Values: defect formation energy, outward shift of the neighbours and maximum shift of a host atom of 9 point defects in crystals that contain gallium, obtained from r2SCAN calculations run in VASP.

| crystal | crystal structure | defect | defect formation energy (eV) | mean outward shift of neighbours (Å) | max. shift of a host atom (Å) |
|---|---|---|---|---|---|
| Ga2SeS | – | S-on-Se antisite, sheet, cell of 36 atoms | -0.250 | -0.028 | 0.04 |
| Ga5As3P2 | Imm2 | As-on-P antisite, cell of 30 atoms | 0.121 | 0.063 | 0.07 |
| AlGaIn2As4 | R3m | Ga-on-Al antisite, cell of 32 atoms | 0.373 | 0.006 | 0.01 |
| AlGaInAs3 | P3m1 | As-on-In antisite, cell of 24 atoms | 1.871 | 0.021 | 0.15 |
| Ga5As3N2 | Imm2 | As vacancy (site 1 of 2), cell of 29 atoms | 2.231 | -0.326 | 0.58 |
| Ga6Sb3As2P | Cm | Ga vacancy (site 6 of 6), cell of 23 atoms | 2.662 | -0.217 | 0.54 |
| Al3GaSb3As | R3m | Al-on-As antisite, cell of 32 atoms | 3.075 | 0.062 | 0.09 |
| AlGa2Sb3 | Pm | Sb vacancy (site 4 of 6), cell of 23 atoms | 3.193 | -0.179 | 0.52 |
| Ga6SbAs5 | Cm | As vacancy (site 5 of 5), cell of 23 atoms | 3.321 | -0.105 | 0.56 |

The maximum shift of a host atom ranges from 0.01 Å for the Ga-on-Al antisite in AlGaIn2As4 to 0.58 Å for the As vacancy in Ga5As3N2. In most pairs of crystals, the one with the larger maximum shift of a host atom has the smaller outward shift of the neighbours. The trend fails for the As-on-P antisite in Ga5As3P2 against the Ga-on-Al antisite in AlGaIn2As4. With the larger maximum shift of a host atom (0.07 Å against 0.01 Å), the As-on-P antisite in Ga5As3P2 has the larger outward shift of the neighbours (0.063 Å against 0.006 Å). The As-on-In antisite in AlGaInAs3 is another exception: its maximum shift of a host atom is larger than that of the S-on-Se antisite in Ga2SeS (0.15 Å against 0.04 Å), yet its outward shift of the neighbours of 0.021 Å is larger than the -0.028 Å of the S-on-Se antisite in Ga2SeS. The 4 crystals that contain antimony average 0.43 Å in maximum shift of a host atom, the others 0.17 Å. The energies given are those of neutral defects, taking atoms from or giving them to the pure elements.